The table below lists the minimum direct gap and effective hole mass of 14 crystals that contain lutetium, all calculated with PBEsol in CP2K 2026.2. Before the calculations reported here, each structure was relaxed with r2SCAN.

```
crystal             minimum direct gap (eV)  hole mass (mₑ)
LuScO3 (R-3c)                          2.88             0.8
LaLuGa2O6 (I-42m)                      3.64             0.9
LaLuO3 (R-3c)                          3.67             0.9
LuYSc2O6 (Imm2)                        3.31             1.1
La2Lu2N3F3 (Pm)                        1.90             1.1
LuScAl2O6 (P2_1/c)                     2.94             1.2
Lu2ScAlO6 (C2/m)                       3.79             1.2
LuNbO4 (P-4m2)                         1.88             1.4
LuTa2AlO8 (P2)                         3.85             1.7
Lu3Y3Ta2O14 (C2)                       3.64             1.7
LuYTaNbO8 (P2)                         3.73             1.7
LuYTa2O8 (P2)                          4.42             1.9
LaLuMgO4 (I4mm)                        2.87             2.1
Lu3NbO7 (Cmcm)                         2.75             3.0
```

Looking at the effective hole mass, the largest value belongs to Lu3NbO7 (3.0 mₑ) and the smallest to LuScO3 (0.8 mₑ). Knowing the effective hole mass of a crystal in this set says little about its minimum direct gap. Splitting the table, we find a mean effective hole mass of 2.0 mₑ for the 3 crystals that contain niobium and of 1.3 mₑ for all others. These results say nothing about whether every crystal here can be made. Some are known only from calculations.